# Table of maximum zone-centre phonon frequency without LO shift, elastic constant C33 and Debye temperature for crystals that contain antimony

The table below lists the maximum zone-centre phonon frequency without LO shift, elastic constant C33 and Debye temperature of 15 crystals that contain antimony, calculated with PET-OMAD-S in UPET 0.3.1.

\begin{tabular}{lrrrr}
\hline
crystal & structure & max. phonon at Γ, no LO shift (cm⁻¹) & C33 (GPa) & elastic Debye temperature (K) \\
\hline
Al2SbP & R-3m & 310 & 119.90 & 347.27 \\
Ga3SbAs2 & P3m1 & 251 & 116.78 & 285.24 \\
Ga3InSb3N & R3m & 427 & 93.57 & 217.25 \\
Al2GaIn3Sb6 & P3m1 & 315 & 86.00 & 218.34 \\
B6Sb & R-3m & 963 & 307.48 & 810.56 \\
K2Ca2SbAs & P4mm & 214 & 32.63 & 191.80 \\
MgHfSb2 & R-3m & 192 & 81.36 & 190.85 \\
AlIn2Sb2As & I-4m2 & 315 & 70.50 & 229.11 \\
BeSnSb2 & I-42d & 489 & 69.71 & 234.71 \\
Mg4TlSb & R-3m & 240 & 76.37 & 265.11 \\
Al4Sb3As & I-42m & 343 & 81.18 & 298.37 \\
LuScBiSb & R3m & 216 & 77.76 & 180.63 \\
InBSbN & P3m1 & 844 & 217.84 & 331.13 \\
In2SbAs & P-4m2 & 198 & 64.22 & 206.09 \\
AlGaIn4Sb6 & P3m1 & 299 & 86.97 & 205.75 \\
\hline
\end{tabular}

In general, the maximum zone-centre phonon frequency without LO shift tends to be higher where the Debye temperature is higher, though not in every case. Al2SbP goes against this trend. Its Debye temperature is higher than that of BeSnSb2, 347.27 K against 234.71 K. Yet its maximum zone-centre phonon frequency without LO shift is lower, 310 cm⁻¹ against 489 cm⁻¹. A further case of this kind is Ga3SbAs2 compared with Ga3InSb3N. Although Ga3SbAs2 has the higher Debye temperature of the two, at 285.24 K against 217.25 K, its maximum zone-centre phonon frequency without LO shift is lower, at 251 cm⁻¹ against 427 cm⁻¹.